**Single layers: band gap and energy above the bulk**

For 13 single layers, the band gap and energy above the bulk were calculated with r2SCAN+rVV10, using the unnamed plane-wave code, and the results are collected in the following table.

| crystal | band gap (eV) | energy above the bulk (J/m²) |
|---|---|---|
| ZnWO4 | 4.010 | 0.43 |
| SnPb3O4 | 2.932 | 0.42 |
| HgSO4 | 2.823 | 0.80 |
| ZnGeSn2O4 | 2.736 | 0.39 |
| ZnPbO2 | 2.073 | 0.35 |
| Th2SeS5 | 1.992 | 0.27 |
| WMoO6 | 1.621 | 0.43 |
| SiPbTeC | 0.750 | 0.19 |
| CrTe2 | 0.000 | 0.47 |
| FeS | 0.000 | 0.40 |
| CuSn3O4 | 0.000 | 0.39 |
| Cu2Bi2SeSO2 | 0.000 | 2.03 |
| Si2Te | 0.000 | 0.33 |

At the extremes of the table are Cu2Bi2SeSO2, whose energy above the bulk of 2.03 J/m² is the highest energy above the bulk listed, and SiPbTeC, whose energy above the bulk of 0.19 J/m² is the lowest energy above the bulk. Within this set of crystals, the energy above the bulk does not appear to depend on the band gap in any systematic way. The 4 crystals that contain sulfur have a mean energy above the bulk of 0.88 J/m², compared with 0.38 J/m² for the remainder.